# Table of surface energy, ionisation energy, mean nearest-neighbour distance and minimum direct gap for films with (11-20) faces that contain phosphorus

For 16 films with (11-20) faces that contain phosphorus, the surface energy, ionisation energy, mean nearest-neighbour distance and minimum direct gap were calculated with r2SCAN using VASP, and the results are collected below.

| crystal | crystal structure | film | surface energy (J/m²) | ionisation energy (eV) | mean nearest-neighbour distance (Å) | minimum direct gap (eV) |
|---|---|---|---|---|---|---|
| KZnP(11-20) | P6_3/mmc | 6.1 Å | 0.628 | 4.1 | 2.556 | 1.4 |
| Mg2PCl(11-20) | P-6m2 | 6.7 Å | 0.371 | 5.0 | 2.531 | 2.2 |
| AlInSbP(11-20) | R3m | 8.6 Å | 0.632 | 5.3 | 2.467 | 1.5 |
| ZnIn4P4S(11-20) | R3m | 8.2 Å | 0.643 | 5.5 | 2.451 | 1.6 |
| Ga3In2As4P(11-20) | R3m | 8.2 Å | 0.630 | 5.3 | 2.446 | 1.5 |
| AlGaIn3P5(11-20) | R3m | 6.1 Å | 0.813 | 5.6 | 2.412 | 1.0 |
| AlInAsP(11-20) | P3m1 | 6.2 Å | 0.744 | 5.7 | 2.407 | 1.7 |
| Al4SbAsP2(11-20) | R3m | 10.1 Å | 0.753 | 5.2 | 2.393 | 1.1 |
| Al5SbAs3P(11-20) | R3m | 4.0 Å | 0.625 | 5.9 | 2.385 | 2.3 |
| Al4SbAs2P(11-20) | P3m1 | 4.1 Å | 0.590 | 5.8 | 2.384 | 2.3 |
| Al2GaIn2P5(11-20) | R3m | 8.0 Å | 0.807 | 5.7 | 2.372 | 2.0 |
| AlP(11-20) | wurtzite | 15.4 Å | 0.950 | 5.9 | 2.340 | 2.2 |
| Al5As3P2(11-20) | R3m | 4.0 Å | 0.729 | 6.1 | 2.336 | 2.5 |
| GaP(11-20) | wurtzite | 3.8 Å | 0.669 | 6.0 | 2.277 | 2.3 |
| Al4PN3(11-20) | P3m1 | 8.2 Å | 1.010 | 4.6 | 1.901 | 1.4 |
| AlBPN(11-20) | P3m1 | 9.5 Å | 1.395 | 5.2 | 1.717 | 2.0 |

In general, where the ionisation energy is higher, the minimum direct gap is larger too, with some exceptions. AlGaIn3P5(11-20) does not fit this tendency. Its ionisation energy is higher than that of Mg2PCl(11-20) (5.6 eV against 5.0 eV), yet its minimum direct gap is smaller (1.0 eV against 2.2 eV).